### Computed density and volume per atom of crystals that contain ruthenium

The density and volume per atom in the following table are calculated values. They were obtained with r2SCAN in the unnamed code for 14 crystals that contain ruthenium.

```
crystal              density (g/cm³)  volume per atom (Å³)
PdRu (WC type)                 12.18                  14.1
Co2Ni2RuSi10 (R3m)              5.21                  13.1
IrRu (P-3m1)                   17.55                  13.9
TaRu3 (P6_3/mmc)               13.84                  14.5
TiAlCoRu (F-43m)                7.53                  12.9
PdRu (P-3m1)                   12.11                  14.2
RuB2 (Pmmn)                     7.58                   9.0
Ta3Ru (Fm-3m)                  16.09                  16.6
Ba2CeRuO6 (Fm-3m)               6.79                  15.0
Ba2LaRuO6 (R-3)                 6.46                  15.7
Al4CoNiRu2 (I4/mmm)             7.12                  12.5
PdRu (P-6m2)                   12.13                  14.2
RuMo (P-3m1)                   11.13                  14.7
Ni2PtRu3 (Pmma)                13.21                  12.9
```

The volume per atom does not follow the density in any clear way here. Recall that density is mean atomic mass over volume per atom. If the mass is given in u and the volume in Å³, a factor of 1.6605 converts the result to g/cm³. With 16.6 Å³, the volume per atom of Ta3Ru is the largest in this table. The volume per atom of RuB2, 9.0 Å³, is the smallest.